## A comparison of mean nearest-neighbour distance and lattice parameter b among crystals of space group Amm2 that contain oxygen

The table below lists the mean nearest-neighbour distance and lattice parameter b of 11 crystals of space group Amm2 that contain oxygen, calculated with PBE+U in SIESTA 5.4.2.

| crystal | mean nearest-neighbour distance (Å) | b (Å) |
|---|---|---|
| ZrGeO3 | 1.98 | 5.84 |
| HfGeO3 | 1.99 | 5.79 |
| Zr2HfPb3O9 | 2.14 | 5.91 |
| BaSrZr2O6 | 2.23 | 8.33 |
| Ba2ZrTiO6 | 2.17 | 5.91 |
| GeSnO3 | 2.01 | 5.92 |
| TiGeO3 | 1.90 | 5.56 |
| Mg2CrMoO8 | 1.78 | 5.69 |
| Zr2SnPb3O9 | 2.14 | 5.90 |
| Zr2TiPb3O9 | 2.11 | 5.83 |
| Ba2TiPbO6 | 2.17 | 6.05 |

Mg2CrMoO8 and BaSrZr2O6 mark the lower and upper limits of the mean nearest-neighbour distance, with 1.78 Å and 2.23 Å respectively. Crystals with a larger mean nearest-neighbour distance tend to have a larger lattice parameter b as well, though not without exceptions. The rule does not hold for every pair. Although Zr2SnPb3O9 has the larger mean nearest-neighbour distance (2.14 Å, compared with 2.01 Å for GeSnO3), its lattice parameter b of 5.90 Å is smaller than the 5.92 Å of GeSnO3. Down the group, the mean nearest-neighbour distance rises at each step: TiGeO3 1.90 Å, ZrGeO3 1.98 Å, HfGeO3 1.99 Å.